## Crystals that contain carbon and their calculated shear modulus and elastic constant C33

I ran PET-OMAD-S calculations in UPET 0.3.1 for 17 crystals that contain carbon, and the table gives the resulting shear modulus and elastic constant C33. Unlike the other columns, the mean atomic mass is taken from the formula rather than from any calculation.

```
crystal       structure  shear modulus (GPa)  C33 (GPa)  mean atomic mass (u)
MgTl2C2           P-3m1                16.98         56                  91.4
HfTa2SiC4          P3m1                62.33        269                  77.1
Zr2VC3            P-3m1               170.37        439                  44.9
HfV5CN5            P3m1               152.96        482                  42.9
ZrTi2C3          I4/mmm               156.79        523                  37.2
Si5C              I-4m2                62.50        187                  25.4
Ba2Ag2CS          P-6m2                18.55         68                  89.1
Hf3VC2N2            R3m               162.83        422                  79.8
Si5GeSnC5            R3               114.49        348                  32.7
TaVWC2              R3m               125.29        440                  88.0
Zr3Hf3Al6C10       P3m1               147.59        350                  49.6
Ta3Al4C6           R-3m               137.33        398                  55.6
TaNbWC3            I4mm               143.50        589                  82.3
Hf3TiC2N2          P4mm               167.76        554                  79.4
TaSi3Ge3C          P3m1                43.93        188                  61.9
Si5Ge4Sn3C4        P3m1                47.13        214                  52.2
Hf2TaC3          I4/mmm               172.41        593                  95.7
```

- Of the crystals listed, Hf2TaC3 has the highest elastic constant C33, at 593 GPa, while MgTl2C2 has the lowest, at 56 GPa.
- Crystals with a higher elastic constant C33 tend to have a higher shear modulus as well, although the trend is not strict.
- This does not hold for TaNbWC3 and Zr2VC3. Although the elastic constant C33 of TaNbWC3 is higher (589 GPa compared with 439 GPa), its shear modulus is lower (143.50 GPa compared with 170.37 GPa).
- For the 5 crystals that contain silicon, the elastic constant C33 averages 241 GPa. The remaining crystals average 410 GPa.